The transverse speed of sound and bulk modulus of crystals that contain germanium

This table gives calculated transverse speed of sound and bulk modulus for 10 crystals that contain germanium. The method is rVV10, and the program is the unnamed code.

```
crystal	transverse speed of sound (km/s)	bulk modulus (GPa)
GeS (rock salt)	3.3	61.9
GeSe (rock salt)	2.8	56.7
GeSe (NiAs type)	2.4	53.8
GeTe (rock salt)	2.5	47.0
GeS (R3m)	2.5	41.2
Ge4SeS3 (R3m)	2.3	39.9
Ge2SeS (Pm)	2.2	39.1
GeSe (R3m)	2.1	37.6
Ge7SnTe4 (Cm)	1.8	35.8
GeTe (R3m)	1.9	33.3
```

The transverse speed of sound ranges from 1.8 km/s for Ge7SnTe4 to 3.3 km/s for GeS (rock salt). There is a tendency for the bulk modulus to be higher in crystals whose transverse speed of sound is higher.

Compare GeS (R3m) with GeSe (NiAs type): a higher transverse speed of sound for GeS (R3m) (2.5 km/s against 2.4 km/s) comes with a lower bulk modulus (41.2 GPa against 53.8 GPa). In the series GeS (R3m) 2.5 km/s, GeSe (R3m) 2.1 km/s, GeTe (R3m) 1.9 km/s, only one element changes, moving down its group, and each step lowers the transverse speed of sound. Averaged over the 3 crystals that contain tellurium, the transverse speed of sound is 2.1 km/s. For the remaining crystals it is 2.5 km/s.